Calculated values of density and mean nearest-neighbour distance for crystals that contain molybdenum

This table gives the density and mean nearest-neighbour distance of 16 crystals that contain molybdenum. All values were calculated with PET-OMat-S using UPET.

```
crystal     structure  density (g/cm³)  mean nearest-neighbour distance (Å)
W3MoN4         Pmn2_1            14.17                                2.190
WMo3             R-3m            12.32                                2.743
CrMo7N8          P3m1             8.75                                2.138
Nb3AlCuMo3       Pmm2             8.41                                2.592
W3Mo2Si10        C2/m             8.32                                2.606
AlNiCuMo         Pmmm             7.71                                2.627
Ga4Mo            Immm             7.07                                2.482
CrMoP2          P-3m1             6.45                                2.370
IrMoO6         P4/mmm             5.82                                1.891
Mo2S3          P2_1/m             5.74                                2.392
Re2MoO9          Cmmm             5.63                                1.894
CrW2MoO12      I4/mmm             5.26                                1.895
ReMoO6         P6/mmm             5.20                                1.899
TiMoSiC3         P3m1             4.70                                1.959
MoSO6          P4/mbm             4.18                                1.764
MgMo2P2O10         P1             3.75                                1.674
```

There is a general tendency for the density to be higher when the mean nearest-neighbour distance is larger. The tendency does not hold for AlNiCuMo and W3MoN4. The mean nearest-neighbour distance of AlNiCuMo is larger (2.627 Å, against 2.190 Å for W3MoN4). Its density is lower (7.71 g/cm³, against 14.17 g/cm³). Likewise, Ga4Mo does not follow the trend when compared with CrMo7N8. With a mean nearest-neighbour distance of 2.482 Å, Ga4Mo exceeds the 2.138 Å of CrMo7N8, while its density (7.07 g/cm³) is lower than the 8.75 g/cm³ found for CrMo7N8. The mean density is 10.02 g/cm³ among the 4 crystals that contain tungsten and 6.12 g/cm³ among the others. W3MoN4 has the highest density in the table, at 14.17 g/cm³, while the lowest density, 3.75 g/cm³, belongs to MgMo2P2O10.